Calculations with PBEsol in the unnamed plane-wave code gave the maximum zone-centre phonon frequency without LO shift and volume per atom for 19 crystals of space group P6_3/mmc that contain carbon, which are tabulated below.

```
crystal   max. phonon at Γ, no LO shift (cm⁻¹)  volume per atom (Å³)
Nb2PbC                                  645.25                  16.1
Zr2MoC                                  540.56                  15.9
HfNb2C                                  632.38                  15.8
Hf2RuC                                  545.40                  14.8
TiNb2C                                  630.30                  14.7
Nb2AsC                                  627.14                  14.0
Hf4SiC3                                 660.09                  13.7
Al2GeC                                  604.90                  13.1
Nb4SiC3                                 651.41                  12.3
Ti3GeC2                                 679.44                  12.0
Mo3SiC2                                 627.14                  11.8
Ti4SiC3                                 707.64                  11.3
LaC6                                   1536.93                  10.9
Ti3Al3C5                                935.84                  10.5
MoC                                     712.97                  10.2
YC6                                    1529.85                  10.1
YbC6                                   1505.21                  10.1
V4SiC3                                  725.31                   9.9
C                                      1310.27                   5.6
```

The calculations placed LaC6 at the top of the range in maximum zone-centre phonon frequency without LO shift, with 1536.93 cm⁻¹, and Zr2MoC at the bottom, with 540.56 cm⁻¹. Across the table, the maximum zone-centre phonon frequency without LO shift mostly decreased where the volume per atom increased. The tendency did not hold for Nb2PbC compared with Al2GeC: with a larger volume per atom (16.1 Å³ against 13.1 Å³), Nb2PbC had a higher maximum zone-centre phonon frequency without LO shift, 645.25 cm⁻¹ against 604.90 cm⁻¹. A close match in volume per atom between MoC (10.2 Å³) and YC6 (10.1 Å³) was not reflected in the maximum zone-centre phonon frequency without LO shift, which was 712.97 cm⁻¹ and 1529.85 cm⁻¹, respectively.